# Computed density of states near the Fermi level and surface energy for a set of films with (11-20) faces that contain molybdenum

This table gives density of states near the Fermi level and surface energy for 9 films with (11-20) faces that contain molybdenum. The values are not measured. They were calculated with PBEsol, using VASP.

```
crystal         crystal structure    film  DOS within 0.2 eV of the Fermi level (states/eV per atom)  surface energy (J/m²)
TaMoN2(11-20)                P3m1   4.6 Å                                                        0.4                  1.457
LiMoC2(11-20)                R-3m   4.6 Å                                                        0.5                  1.786
ZrMoN2(11-20)               P-6m2   7.4 Å                                                        0.7                  1.845
HfMoN2(11-20)               P-6m2   4.4 Å                                                        0.7                  2.585
TaWMoP3(11-20)               P3m1   8.1 Å                                                        0.7                  2.696
TaMoCN(11-20)               P-6m2   5.8 Å                                                        0.5                  2.826
NbWMo(11-20)                 P3m1  11.2 Å                                                        0.7                  3.077
OsMo(11-20)               WC type   6.9 Å                                                        1.0                  3.257
WMo6(11-20)                   R-3   5.9 Å                                                        1.1                  3.409
```

When the crystals are compared by surface energy, those with a higher surface energy mostly also have a higher density of states near the Fermi level. Compare TaMoCN(11-20) and ZrMoN2(11-20). TaMoCN(11-20) has the higher surface energy, 2.826 J/m² against 1.845 J/m². Its density of states near the Fermi level, however, is lower: 0.5 states/eV per atom against 0.7 states/eV per atom.

Split the table in two groups. The 3 crystals that contain tungsten have a mean surface energy of 3.061 J/m², and all others have a mean of 2.293 J/m². The surface energy is highest for WMo6(11-20), at 3.409 J/m², and lowest for TaMoN2(11-20), at 1.457 J/m².